### Crystals that contain germanium, minimum direct gaps

For 7 crystals that contain germanium, we calculated the minimum direct gaps with r2SCAN0, using the unnamed plane-wave code. The results are collected in the following table. For the geometry, we used structures that had already been relaxed with PBEsol. No calculation is involved in the mean atomic mass. It is fixed by the formula. These calculations say nothing about whether every crystal here can be made, and some are known only on paper.

| crystal | structure | minimum direct gap (eV) | mean atomic mass (u) |
|---|---|---|---|
| ZrSi3Ge2N8 | Pm | 4.91 | 31 |
| Si3Ge2PbN8 | Pm | 3.61 | 39 |
| Hf3GeO8 | P-4m2 | 3.67 | 61 |
| ZrTiGe2O6 | I4mm | 4.73 | 38 |
| Si3Ge2SnN8 | Pm | 4.97 | 33 |
| SiGeO4 | P2_1 | 7.57 | 27 |
| Si4GeC5 | I-4m2 | 3.41 | 25 |

Knowing the mean atomic mass of a crystal here does not tell you much about its minimum direct gap. The largest minimum direct gap in the table belongs to SiGeO4, with 7.57 eV, and the smallest to Si4GeC5, with 3.41 eV.